**Defect formation energy and maximum shift of a host atom in a set of point defects in crystals that contain tantalum**

The defect formation energy and maximum shift of a host atom shown for the following 12 point defects in crystals that contain tantalum were obtained by calculation, with MACE-MPA-0 as the method and MACE 0.3.16 as the code.

```json
[
  {"crystal": "K2TaNbO6", "crystal structure": "Fm-3m", "defect": "K vacancy, cell of 29 atoms", "defect formation energy (eV)": 3.59, "max. shift of a host atom (Å)": 0.046},
  {"crystal": "Li5TaO5", "crystal structure": "C2/m", "defect": "Li vacancy (site 1 of 3), cell of 32 atoms", "defect formation energy (eV)": 3.56, "max. shift of a host atom (Å)": 0.216},
  {"crystal": "Ba3MgTaNbO9", "crystal structure": "P3m1", "defect": "Ba vacancy (site 3 of 3), cell of 29 atoms", "defect formation energy (eV)": 7.75, "max. shift of a host atom (Å)": 0.107},
  {"crystal": "TaNbAl6", "crystal structure": "P4/mmm", "defect": "Al vacancy (next to 8 Al and 4 Nb), cell of 31 atoms", "defect formation energy (eV)": 2.19, "max. shift of a host atom (Å)": 0.039},
  {"crystal": "TaW6Mo", "crystal structure": "P2/m", "defect": "Ta vacancy, cell of 31 atoms", "defect formation energy (eV)": 3.81, "max. shift of a host atom (Å)": 0.091},
  {"crystal": "TiTaSi2", "crystal structure": "R-3m", "defect": "Ta-on-Ti antisite, cell of 28 atoms", "defect formation energy (eV)": 0.77, "max. shift of a host atom (Å)": 0.038},
  {"crystal": "KLiTa2O6", "crystal structure": "Pmm2", "defect": "Ta vacancy, cell of 29 atoms", "defect formation energy (eV)": 13.52, "max. shift of a host atom (Å)": 1.682},
  {"crystal": "ZrTa4C5", "crystal structure": "I4/m", "defect": "C vacancy (next to 4 Ta and 2 Zr), cell of 29 atoms", "defect formation energy (eV)": 0.59, "max. shift of a host atom (Å)": 0.093},
  {"crystal": "TaW2Mo2C5", "crystal structure": "P3m1", "defect": "W vacancy (site 1 of 2), cell of 39 atoms", "defect formation energy (eV)": 4.50, "max. shift of a host atom (Å)": 0.170},
  {"crystal": "Ta7Nb", "crystal structure": "Im-3m", "defect": "Ta-on-Nb antisite, cell of 32 atoms", "defect formation energy (eV)": 0.00, "max. shift of a host atom (Å)": 0.015},
  {"crystal": "TaVN2", "crystal structure": "P-6", "defect": "V vacancy (site 2 of 3), cell of 35 atoms", "defect formation energy (eV)": 2.74, "max. shift of a host atom (Å)": 0.101},
  {"crystal": "Ba2LaTaO6", "crystal structure": "C2/m", "defect": "Ta interstitial, cell of 31 atoms", "defect formation energy (eV)": 7.19, "max. shift of a host atom (Å)": 0.620}
]
```

As a rule, the defect formation energy is higher where the maximum shift of a host atom is larger, though the trend is not strict. The trend does not hold for the Li vacancy in Li5TaO5 and the Ba vacancy in Ba3MgTaNbO9. Although the Li vacancy in Li5TaO5 has a larger maximum shift of a host atom (0.216 Å versus 0.107 Å), its defect formation energy is lower, at 3.56 eV compared with 7.75 eV.

All defects are taken as neutral. Their energies refer to atoms exchanged with the pure elements.